Minimum direct gap, ionisation energy and electron affinity of films with (100) faces

Below you will find 8 films with (100) faces, each with its minimum direct gap, ionisation energy and electron affinity as calculated in GPAW 26.7.0 with PBE.

| crystal | crystal structure | film | minimum direct gap (eV) | ionisation energy (eV) | electron affinity (eV) |
|---|---|---|---|---|---|
| Si3C(100) | Fmm2 | 8.5 Å | 0.600 | 4.88 | 4.465 |
| In3AsP2(100) | I-4m2 | 8.5 Å | 1.021 | 5.08 | 4.060 |
| Si(100) | C2/m | 10.4 Å, H-capped | 1.184 | 4.87 | 3.717 |
| LaCuTeO(100) | P4/nmm | 8.4 Å | 1.192 | 3.16 | 1.969 |
| Li3PSe2S2(100) | P-42_1m | 12.3 Å | 1.948 | 5.93 | 3.980 |
| MgSiO3(100) | C2/m | 5.2 Å | 2.869 | 6.36 | 3.528 |
| HfSiO4(100) | I-4m2 | 5.6 Å | 3.534 | 5.92 | 2.640 |
| Cs2C2SN2O(100) | – | 8 Å, O at the surface | 4.147 | 5.26 | 1.142 |

As a rough guide, the crystals whose electron affinity is larger are mostly the ones whose minimum direct gap is smaller. The tendency does not hold for MgSiO3(100) and LaCuTeO(100). Although MgSiO3(100) has a larger electron affinity (3.528 eV against 1.969 eV), its minimum direct gap (2.869 eV) is larger than that of LaCuTeO(100) (1.192 eV).